The following table gives the work function and density of states near the Fermi level for 10 sheets that contain selenium. The values are results of LDA calculations run in PySCF 2.15.1. Prior to these calculations, the structures had been relaxed with PBE+D3(BJ).

```
crystal           form  work function (eV)  DOS within 0.2 eV of the Fermi level (states/eV per atom)
HfSnSe4       2 layers                 6.0                                                       0.25
TiSnSe4   single layer                 5.9                                                       0.22
NbSe2         5 layers                 5.8                                                       0.86
NbWSe2S2  single layer                 5.8                                                       0.60
TiMoSe4       2 layers                 5.8                                                       0.57
TaSe2         3 layers                 5.5                                                       0.79
HfNbSe4   single layer                 5.2                                                       0.42
HfTaSe4       2 layers                 5.0                                                       0.35
MoTeSe        2 layers                 4.9                                                       0.34
Bi3Se4    single layer                 4.8                                                       0.35
```

The crystals NbSe2 and TiSnSe4 mark the two ends of the range in density of states near the Fermi level, with 0.86 states/eV per atom and 0.22 states/eV per atom, respectively. Within this set, the work function shows no evident dependence on the density of states near the Fermi level. For the rest of the table the mean density of states near the Fermi level is 0.41 states/eV per atom, whereas for the 3 crystals that contain niobium it is 0.63 states/eV per atom.